Volume per atom and density of crystals of space group R3m that contain tellurium

The volume per atom and density below are computed values. We got them with rev-vdW-DF2 in Quantum ESPRESSO, for 14 crystals of space group R3m that contain tellurium. Everything is calculated except the mean atomic mass. That one you read off the formula.

| crystal | mean atomic mass (u) | volume per atom (Å³) | density (g/cm³) |
|---|---|---|---|
| BiSbTe3 | 143 | 33.7 | 7.042 |
| InSnBiTe4 | 136 | 32.6 | 6.924 |
| SnBi2Te2Se2 | 136 | 31.2 | 7.223 |
| SnPbTeSe | 133 | 30.8 | 7.187 |
| GeBi2Te3S | 129 | 30.2 | 7.104 |
| Ge2BiSb3Te8 | 124 | 31.5 | 6.553 |
| InTe | 121 | 36.1 | 5.580 |
| GaGe2BiTe5 | 118 | 29.4 | 6.656 |
| WTeS | 114 | 21.5 | 8.861 |
| SnSb2Te2Se2 | 111 | 29.8 | 6.175 |
| In2SnTe2Se2 | 109 | 28.5 | 6.343 |
| Sc2Ge3Te6 | 98 | 28.4 | 5.697 |
| SnAs2Te2Se2 | 97 | 26.6 | 6.083 |
| GeAs2Te2S2 | 77 | 23.8 | 5.401 |

Now compare the volume per atom with the mean atomic mass. A larger volume per atom mostly comes with a higher mean atomic mass. But look at InTe and SnBi2Te2Se2. InTe has the larger volume per atom, 36.1 Å³ against 31.2 Å³. Yet its mean atomic mass is lower: 121 u against 136 u. There are 3 crystals here that contain sulfur. On average their volume per atom is 25.2 Å³, against 30.8 Å³ for the remaining ones.